# Crystals that contain indium and their calculated volume per atom and density

For 14 crystals that contain indium, the volume per atom and density listed in the table are results of calculations carried out with the unnamed code at the HSEsol level. Only the mean atomic mass is independent of the calculations, being determined by the formula alone.

```
crystal       structure  mean atomic mass (u)  volume per atom (Å³)  density (g/cm³)
InBi             P4/nmm                   162                 29.38            9.151
In2BiSb            P4mm                   140                 28.55            8.147
InP         zinc blende                    73                 25.03            4.837
InAu6Bi5            R32                   195                 24.29           13.338
InAu2Bi           P-6m2                   179                 23.24           12.823
In5Au6Bi            R32                   164                 22.19           12.251
In5As2PN2           R3m                    78                 21.63            6.009
InCuSn     half-Heusler                    99                 20.94            7.852
InNiSn     half-Heusler                    97                 18.83            8.590
V2In             I4/mmm                    72                 15.28            7.848
Y3InO6               R3                    48                 13.70            5.787
YInO3               R3c                    50                 13.21            6.330
YIn3O6               R3                    53                 12.82            6.858
In2O3              R-3c                    56                 12.38            7.450
```

The highest density in the set belongs to InAu6Bi5 (13.338 g/cm³), and the lowest to InP (4.837 g/cm³). The data suggest that the density is generally higher in crystals whose mean atomic mass is higher. One departure from the trend concerns InP and YInO3. Although the mean atomic mass of InP is higher, at 73 u compared with 50 u, its density is lower, 4.837 g/cm³ against 6.330 g/cm³. That InP is less dense than YInO3 even though its atoms are heavier is due to the room they take up, with a volume per atom of 25.03 Å³ compared with 13.21 Å³ for YInO3. Averaged over the 3 crystals that contain gold, the density is 12.804 g/cm³, while the other crystals average 7.169 g/cm³.